Below are 8 crystals that contain arsenic with their band gaps. The values come from calculations with TPSS, run in VASP. Before these calculations, all crystal structures had been relaxed with PBE. The mean atomic mass needs no calculation. The formula alone fixes it.

```
crystal        structure  band gap (eV)  mean atomic mass (u)
GaIn2Sb2As            Cm          0.000                 103.0
AlIn2As3            P3m1          0.171                  80.2
Ca3Zn6BiAs3P2       P31m          0.425                  67.2
AlGa2As3            Imm2          0.815                  65.2
Al3Ga2SbAs4          R3m          0.223                  64.2
MgCr6Al2GaAs3      P-6m2          0.000                  52.7
Na4ZnFe3As4         Pmm2          0.000                  52.0
Al4AsP3             Amm2          1.418                  34.5
```

AlGa2As3 and Al3Ga2SbAs4 nearly match in mean atomic mass, at 65.2 u and 64.2 u. They differ clearly in band gap, at 0.815 eV and 0.223 eV. The band gap does not follow the mean atomic mass in any clear way.